Crystals with the Heusler structure compared by Debye temperature, lattice parameter a and shear modulus

We calculate the Debye temperature, lattice parameter a and shear modulus of 9 crystals with the Heusler structure with PBE, using Quantum ESPRESSO, and collect the results in the table below.

| crystal | elastic Debye temperature (K) | a (Å) | shear modulus (GPa) |
|---|---|---|---|
| Ta2OsMo | 374 | 6.40 | 135 |
| TiBeCo2 | 598 | 5.58 | 107 |
| TiMnCo2 | 470 | 5.84 | 79 |
| TiCo2Sn | 414 | 6.09 | 76 |
| TiNbRu2 | 364 | 6.26 | 67 |
| Y2ZnCu | 279 | 7.05 | 32 |
| YScCu2 | 293 | 6.74 | 31 |
| LiIn2Pt | 221 | 6.61 | 30 |
| LiIn2Pd | 232 | 6.63 | 26 |

- The lattice parameter a mostly decreases as the Debye temperature increases: a higher Debye temperature usually comes with a smaller lattice parameter a.
- Y2ZnCu departs from this trend: its Debye temperature is higher than that of LiIn2Pt (279 K against 221 K), yet its lattice parameter a is larger (7.05 Å against 6.61 Å).
- Of all crystals listed, Y2ZnCu shows the largest lattice parameter a, at 7.05 Å, while TiBeCo2 shows the smallest, at 5.58 Å.
- Separating the 3 crystals that contain cobalt from the rest gives mean values of lattice parameter a of 5.84 Å and 6.62 Å, respectively.